The band gap, density, volume per atom and formation energy shown for these 15 crystals of space group P3m1 that contain sulfur come from r2SCAN calculations run in VASP.

| crystal | band gap (eV) | density (g/cm³) | volume per atom (Å³) | formation energy (eV/atom) |
|---|---|---|---|---|
| MgS | 4.1 | 2.1 | 22.6 | −1.655 |
| Mg3ZnS4 | 3.3 | 2.5 | 21.8 | −1.477 |
| MgCdS2 | 2.5 | 3.5 | 24.0 | −1.225 |
| ZrHfSnS6 | 0.0 | 5.0 | 21.5 | −1.006 |
| Zn2Cd4Se5S | 1.2 | 5.3 | 26.2 | −0.766 |
| ZnPb3Se2S2 | 1.3 | 5.9 | 31.8 | −0.549 |
| HgPb2Te2S | 0.8 | 6.4 | 39.2 | −0.287 |
| CdHgSeS | 0.2 | 6.4 | 27.5 | −0.475 |
| HgPbS2 | 1.0 | 6.4 | 30.5 | −0.301 |
| Hg6SeS5 | 0.0 | 7.5 | 26.8 | −0.196 |
| Hg3SeS2 | 0.0 | 7.5 | 27.3 | −0.204 |
| Hg2SeS | 0.0 | 7.6 | 27.9 | −0.208 |
| Hg4Te2SeS | 0.0 | 7.7 | 31.7 | −0.171 |
| Hg6TeSe3S2 | 0.0 | 7.7 | 29.4 | −0.195 |
| TiWSeS | 0.0 | 9.2 | 15.5 | −0.543 |

The band gap mostly falls as the density rises across the table. HgPb2Te2S runs against this: its density is higher than that of ZrHfSnS6 (6.4 g/cm³ against 5.0 g/cm³), yet its band gap is larger (0.8 eV against 0.0 eV). Crystals that contain magnesium, 3 in number, average 3.3 eV in band gap. The remaining ones average 0.4 eV.